## Minimum direct gaps of crystals of three elements

Using VASP 6.6.1 with PBE+D3(BJ), I obtained minimum direct gaps for 18 crystals of three elements. These are listed in the table. I took the crystal structures from a previous relaxation with PBEsol. The mean atomic mass is not a result of the calculations. It follows directly from the formula.

| crystal | structure | minimum direct gap (eV) | mean atomic mass (u) |
|---|---|---|---|
| CaLi4N2 | I4_1/amd | 1.609 | 14 |
| AlB2N3 | Cmc2_1 | 4.387 | 15 |
| SrLi4N2 | I4_1/amd | 1.269 | 20 |
| CaMgO2 | R-3m | 4.459 | 24 |
| Li3SbO4 | I4/mmm | 2.422 | 26 |
| Na3PS4 | I-43m | 2.202 | 29 |
| Mg2Zn3O5 | R3m | 1.305 | 32 |
| SnSiO4 | C222_1 | 3.056 | 35 |
| Na2SnO2 | P2_12_12_1 | 2.415 | 39 |
| Mg2Zn3S5 | R3m | 2.427 | 41 |
| Ga2InN3 | Cmc2_1 | 1.058 | 49 |
| Ba2SiO4 | Pnma | 4.951 | 52 |
| Al2GaAs3 | Imm2 | 1.395 | 58 |
| Zn3Cd2S5 | R3m | 1.505 | 58 |
| CdSn5O6 | Cm | 0.928 | 67 |
| Ag5BrCl4 | I4/mmm | 2.316 | 76 |
| Ag6ICl5 | Cmmm | 2.386 | 79 |
| RbPb2I5 | I4/mcm | 1.945 | 142 |

I find the largest minimum direct gap for Ba2SiO4 (4.951 eV) and the smallest for CdSn5O6 (0.928 eV). I see no clear relation between the minimum direct gap and the mean atomic mass in this table. Although the minimum direct gap of Li3SbO4 (2.422 eV) is close to that of Ag6ICl5 (2.386 eV), their mean atomic masses differ clearly, at 26 u and 79 u.